The following table contains calculated effective electron mass and elastic constant C44 for 16 crystals that contain aluminium. The calculations were done with PBEsol in the unnamed code.

```
crystal             electron mass (mₑ)  C44 (GPa)
LaYAl2O6 (P-3m1)                  0.40      116.2
MgHfAl2O6 (R3)                    0.62       99.0
Al2O3 (R-3)                       0.39       95.0
AlGa5N6 (P3m1)                    0.19       93.3
AlInO3 (R32)                      0.26       82.3
YAlIn2O6 (R3)                     0.30       70.3
AlGa2In2P5 (I-4m2)                0.14       53.0
Al4SbAs3 (P-43m)                  0.15       46.6
Al2CuAsSe2 (I-4m2)                0.13       41.0
Al2AsP (R3m)                      0.32       37.4
Al2CuAgS4 (I-4)                   0.20       36.5
Al2GaIn2P5 (R3m)                  0.13       34.9
Al5InP6 (P31m)                    0.33       34.0
AlInAs2 (R3m)                     0.04       28.2
LiAlCd2Se4 (I-42m)                0.16       24.1
ZnAlSbTe (R3m)                    0.11       23.4
```

LaYAl2O6 has the highest elastic constant C44 in the table, at 116.2 GPa, while the lowest elastic constant C44, 23.4 GPa, belongs to ZnAlSbTe. Crystals with a larger effective electron mass tend to have a higher elastic constant C44 as well, although the trend is not without exceptions. The tendency does not hold for Al5InP6 and AlGa2In2P5. The effective electron mass of Al5InP6 is larger (0.33 mₑ, against 0.14 mₑ for AlGa2In2P5). Its elastic constant C44 is lower (34.0 GPa, against 53.0 GPa). Likewise, Al2AsP does not follow the trend when compared with AlGa5N6. With an effective electron mass of 0.32 mₑ, Al2AsP exceeds the 0.19 mₑ of AlGa5N6, while its elastic constant C44 (37.4 GPa) is lower than the 93.3 GPa found for AlGa5N6. Whether all of these crystals can be prepared is not something these calculations show. Several exist only as hypothetical structures.